### Crystals of space group I4/mmm that contain oxygen: mean nearest-neighbour distance, band gap and density

The table lists the mean nearest-neighbour distance, band gap and density of 7 crystals of space group I4/mmm that contain oxygen, all calculated with PBEsol in GPAW.

```
crystal,mean nearest-neighbour distance (Å),band gap (eV),density (g/cm³)
Sr2ZrO4,2.157,3.183,5.2
Y2MgO4,2.020,3.079,5.4
Bi2TeO2,2.547,0.000,9.7
Hf2TiP2O,2.277,0.000,8.7
Hf2TiC2O,2.175,0.000,10.7
Sr2TiO4,2.101,2.003,5.1
Sr2HfO4,2.154,3.563,6.5
```

Crystals with a larger band gap tend to have a smaller mean nearest-neighbour distance. Not every pair fits, however. Compared with Sr2TiO4, Sr2ZrO4 has the larger band gap, 3.183 eV against 2.003 eV, and still its mean nearest-neighbour distance of 2.157 Å is larger than the 2.101 Å of Sr2TiO4. The mean band gap is 2.916 eV for the 3 crystals that contain strontium and 0.770 eV for those that do not. The band gap rises step by step along Sr2TiO4 2.003 eV, Sr2ZrO4 3.183 eV, Sr2HfO4 3.563 eV, where one element is replaced by the next one down its group.